**Densities in a set of crystals that contain zinc**

Here we have calculated the densities for 10 crystals that contain zinc, using MACE-MPA-0 as the method and MACE as the program, and collected the results in a table. The mean atomic mass in the table is not a result of the calculations. It follows directly from the chemical formula.

| crystal | density (g/cm³) | mean atomic mass (u) |
|---|---|---|
| Mg3Zn3P4 (P-43m) | 3.27 | 39.30 |
| Zn3P2O8 (C2/c) | 3.57 | 29.70 |
| LiZn (P4/mmm) | 4.08 | 36.16 |
| BaCaZnN2 (Cmcm) | 4.50 | 54.16 |
| CaZnCd2O4 (Pm) | 5.12 | 49.28 |
| ZnSiSe3 (R3c) | 5.14 | 66.08 |
| MnZn5Te4Se2 (Cm) | 5.19 | 87.52 |
| Zn3CdTe4 (R3m) | 5.40 | 102.37 |
| La4ZnPdO8 (C2/m) | 6.44 | 61.10 |
| HfZnO3 (R32) | 8.09 | 58.37 |

There is a clear trend between the mean atomic mass and the density. On the whole, the crystals with a higher mean atomic mass also show a higher density. The comparison of MnZn5Te4Se2 with HfZnO3 goes against the trend. Although MnZn5Te4Se2 has the higher mean atomic mass of the two, 87.52 u rather than 58.37 u, its density is lower: 5.19 g/cm³ against 8.09 g/cm³. The heavier atoms of MnZn5Te4Se2 would, on their own, make it denser than HfZnO3. They are, however, spread over more space, 27.974 Å³ per atom compared with 11.986 Å³, and since density is mean atomic mass over volume per atom, this is why MnZn5Te4Se2 ends up the less dense crystal. Of all the crystals listed, HfZnO3 has the highest density (8.09 g/cm³) and Mg3Zn3P4 the lowest (3.27 g/cm³). Among the crystals listed, 4 contain oxygen. Their density averages 5.80 g/cm³, compared with 4.60 g/cm³ for the others.